Maximum gap near the Fermi level, outward shift of the neighbours and defect formation energy across point defects in crystals that contain mercury, calculated values

For 6 point defects in crystals that contain mercury I calculated the maximum gap near the Fermi level, outward shift of the neighbours and defect formation energy with r2SCAN+rVV10 in the unnamed code. The results are in the table that follows.

| crystal | crystal structure | defect | max. gap near the Fermi level (eV) | mean outward shift of neighbours (Å) | defect formation energy (eV) |
|---|---|---|---|---|---|
| Tl2HgSiTe4 | I-42m | Si vacancy, cell of 31 atoms | 0.6 | 0.55 | 2.2 |
| Zn3Hg2Se5 | R3m | Se-on-Hg antisite (site 2 of 2), cell of 30 atoms | 0.9 | -0.01 | 1.4 |
| ZnHgSeS | P3m1 | Zn vacancy (next to 3 S and 1 Se), cell of 31 atoms | 0.6 | -0.01 | 3.4 |
| GaCuHg2Se4 | I-42m | Se vacancy, cell of 31 atoms | 0.4 | -0.22 | 2.0 |
| HgO | Pnma | O vacancy, cell of 31 atoms | 1.7 | -0.29 | 0.5 |
| CdHgS2 | R3m | S vacancy (next to 1 Cd and 3 Hg), cell of 27 atoms | 1.3 | -0.37 | 1.8 |

No crystal in the table exceeds the O vacancy in HgO in maximum gap near the Fermi level (1.7 eV), and none falls below the Se vacancy in GaCuHg2Se4 (0.4 eV). In general, a larger maximum gap near the Fermi level goes with a lower defect formation energy in this set, with some exceptions. I find that the Zn vacancy in ZnHgSeS and the Se vacancy in GaCuHg2Se4 break the tendency. The Zn vacancy in ZnHgSeS has the larger maximum gap near the Fermi level (0.6 eV to 0.4 eV), while its defect formation energy, 3.4 eV, is higher than that of the Se vacancy in GaCuHg2Se4, 2.0 eV. Averaged over the 3 crystals that contain selenium, the maximum gap near the Fermi level is 0.6 eV, against 1.2 eV for the rest. I treat the defects as neutral, with energies for exchanging atoms with the pure elements.